The table below lists the longitudinal speed of sound, elastic constant C11 and minimum direct gap of 9 crystals that contain germanium. All values were calculated with LDA in CP2K.

```
crystal               longitudinal speed of sound (km/s)  C11 (GPa)  minimum direct gap (eV)
GeC (wurtzite)                                      8.32      451.3                    3.656
Si7Ge (P-43m)                                       8.00      160.2                    0.354
Si3Ge (R-3m)                                        7.36      183.5                    0.370
Si5GeSn2 (P-42m)                                    5.95      127.5                    0.348
Si4Ge5Sn (I-4)                                      5.83      145.0                    1.217
SiGe7 (P-43m)                                       5.40      133.5                    0.577
ZnCuAgGeS4 (I-4)                                    5.11      108.8                    0.354
Ca2Ge (antifluorite)                                5.09       87.5                    0.472
Ge2SnS3 (P3m1)                                      4.43      118.3                    0.267
```

No crystal here exceeds GeC in elastic constant C11, which reaches 451.3 GPa, and none falls below Ca2Ge, which comes to 87.5 GPa. As a rule, where the longitudinal speed of sound is higher, the elastic constant C11 is higher too. Si7Ge and Si3Ge go against this tendency: Si7Ge has the higher longitudinal speed of sound (8.00 km/s against 7.36 km/s), yet its elastic constant C11 is lower, 160.2 GPa against 183.5 GPa.